**Crystals of space group P3m1: effective hole mass, formation energy and minimum direct gap**

The table below gives the effective hole mass, formation energy and minimum direct gap of 7 crystals of space group P3m1, as calculated with PBEsol in VASP.

| crystal | hole mass (mₑ) | formation energy (eV/atom) | minimum direct gap (eV) |
|---|---|---|---|
| Ca2Mg4Bi3As | 0.13 | -0.6410 | 0.5 |
| MgHg2PbS4 | 0.24 | -0.4929 | 0.4 |
| ZnPbSe2 | 0.43 | -0.4357 | 1.3 |
| MgBeCd2S4 | 0.50 | -0.8371 | 1.7 |
| Al4GaB7N12 | 0.72 | -1.0063 | 2.7 |
| YAl2GaN4 | 0.83 | -1.1584 | 2.3 |
| CaZn2CdO4 | 1.60 | -1.6634 | 0.8 |

Of the crystals in the table, ZnPbSe2 has the highest formation energy, at -0.4357 eV/atom, and CaZn2CdO4 the lowest, at -1.6634 eV/atom. Taken as a whole, the table shows a lower formation energy for crystals whose effective hole mass is larger. Compare ZnPbSe2 and Ca2Mg4Bi3As: the effective hole mass is larger for ZnPbSe2 (0.43 mₑ against 0.13 mₑ), whereas the formation energy of ZnPbSe2 is higher (-0.4357 eV/atom against -0.6410 eV/atom). This does not follow the tendency. The 3 crystals that contain magnesium have a mean formation energy of -0.6570 eV/atom, while the remaining crystals have a mean of -1.0659 eV/atom.